The Poisson's ratio, Young's modulus and longitudinal speed of sound of crystals of space group Cmmm

For 13 crystals of space group Cmmm we tabulate the Poisson's ratio, Young's modulus and longitudinal speed of sound. These are computed results, obtained with PBE using the unnamed code.

```
crystal      Poisson's ratio  Young's modulus (GPa)  longitudinal speed of sound (km/s)
Sc3InN4                0.226                    310                                 8.2
NbGeO4                 0.262                    297                                 7.9
CrW2O9                 0.237                    265                                 7.6
W2MoO9                 0.236                    272                                 7.6
VWO4                   0.279                    290                                 6.9
NbOsO4                 0.325                    263                                 6.8
HfGeO4                 0.275                    277                                 6.7
Al6CoNi3Ru2            0.276                    237                                 6.7
InAsO4                 0.307                    188                                 6.5
Ba3Zr2SnO9             0.243                    223                                 6.5
BaSrHf2O6              0.238                    235                                 6.0
TiMo                   0.388                    118                                 5.6
Li7Pb2                 0.174                     47                                 3.3
```

There is a tendency, rather than a strict rule, for a higher Young's modulus to accompany a higher longitudinal speed of sound. Compare HfGeO4 with CrW2O9. The Young's modulus is 277 GPa for HfGeO4 and 265 GPa for CrW2O9, so HfGeO4 has the higher Young's modulus, but its longitudinal speed of sound is lower: 6.7 km/s against 7.6 km/s. For the longitudinal speed of sound, the extremes are Sc3InN4 (8.2 km/s) and Li7Pb2 (3.3 km/s), the former being the highest and the latter the lowest. Bear in mind that such calculations say nothing about whether each of these crystals can be made. Some are known only on paper.